Calculated density and effective electron mass for crystals of space group I-4

For 19 crystals of space group I-4, the density and effective electron mass were calculated with HSE06. The calculations were done in VASP. The table shows the results.

\begin{tabular}{lrr}
\hline
crystal & density (g/cm³) & electron mass (mₑ) \\
\hline
Na2AlGaS4 & 2.46 & 0.30 \\
Al4SeC2S & 3.20 & 0.31 \\
MgZnGaAgS4 & 3.83 & 0.22 \\
ZnAlCdAgS4 & 4.17 & 0.21 \\
ScInAg2S4 & 4.25 & 0.37 \\
Cd2SiSnP4 & 4.42 & 0.14 \\
Cu2ZnSnS4 & 4.53 & 0.18 \\
ZnInCdCuS4 & 4.58 & 0.17 \\
Ga4SiGeSe2 & 4.71 & 0.08 \\
LiCdAgSiSe4 & 4.77 & 0.20 \\
Be2SiSnSb4 & 5.19 & 0.25 \\
BeCdGe2As4 & 5.25 & 0.21 \\
Zn2GeSnAs4 & 5.38 & 0.05 \\
InTlAg2S4 & 5.45 & 0.13 \\
ZnCdSn2Sb4 & 5.66 & 0.02 \\
AlCdCuHgSe4 & 5.92 & 0.11 \\
Cu2HgSnSe4 & 6.34 & 0.05 \\
TlCu2BSe4 & 6.45 & 0.11 \\
AlAu2BSe4 & 7.24 & 0.12 \\
\hline
\end{tabular}

The columns for effective electron mass and density show a trend. The density mostly decreases as the effective electron mass increases. The trend does not hold for Be2SiSnSb4 and Cd2SiSnP4. Be2SiSnSb4 has an effective electron mass of 0.25 mₑ, while Cd2SiSnP4 has 0.14 mₑ. However, Be2SiSnSb4 has a density of 5.19 g/cm³, which is higher than the 4.42 g/cm³ of Cd2SiSnP4. Another case is AlAu2BSe4 compared with Zn2GeSnAs4. Here AlAu2BSe4 has 0.12 mₑ for the effective electron mass and Zn2GeSnAs4 has 0.05 mₑ. For the density, the value of AlAu2BSe4 is 7.24 g/cm³ and that of Zn2GeSnAs4 is 5.38 g/cm³. This means that AlAu2BSe4 has the larger effective electron mass but a higher density. The highest density in the table belongs to AlAu2BSe4 (7.24 g/cm³). The lowest density belongs to Na2AlGaS4 (2.46 g/cm³). The mean density differs between two groups. It is 4.06 g/cm³ for the 8 crystals that contain sulfur. It is 5.58 g/cm³ for the others.